# Minimum direct gap and effective hole mass across crystals that contain silicon

The rows hold 11 crystals that contain silicon. Their minimum direct gap and effective hole mass are calculated values, obtained with PBE in SIESTA 5.4.2. The structures were relaxed beforehand with PBEsol. Unlike the other values, mean atomic mass is taken directly from the formula.

| crystal | minimum direct gap (eV) | hole mass (mₑ) | mean atomic mass (u) |
|---|---|---|---|
| HfSi4C5 (P3m1) | 1.4 | 0.72 | 35.09 |
| CaLi2SiO4 (I-42m) | 6.0 | 2.18 | 18.25 |
| HfSiO4 (P2_1) | 2.8 | 1.74 | 45.10 |
| HfSi2GeO8 (P3m1) | 4.1 | 1.74 | 36.27 |
| ZrSiC2 (R3m) | 1.0 | 0.74 | 35.83 |
| Si3CO8 (C2/m) | 3.0 | 1.44 | 18.69 |
| Si11Ge3 (Imm2) | 0.5 | 0.19 | 37.63 |
| SiGeSn2O6 (R3) | 3.1 | 0.50 | 43.41 |
| Si7SnC8 (P3m1) | 2.5 | 0.60 | 25.71 |
| SiCO4 (C222_1) | 6.5 | 1.94 | 17.35 |
| ZrHf2Si3N8 (P1) | 2.6 | 1.55 | 46.04 |

The largest effective hole mass belongs to CaLi2SiO4 (2.18 mₑ), and the smallest effective hole mass to Si11Ge3 (0.19 mₑ). Where the minimum direct gap is larger, the effective hole mass is mostly larger too. One exception is SiGeSn2O6. Its minimum direct gap is larger than that of ZrSiC2, 3.1 eV against 1.0 eV. Yet its effective hole mass is smaller, 0.50 mₑ against 0.74 mₑ. The 6 crystals that contain oxygen have a mean effective hole mass of 1.59 mₑ. The others average 0.76 mₑ.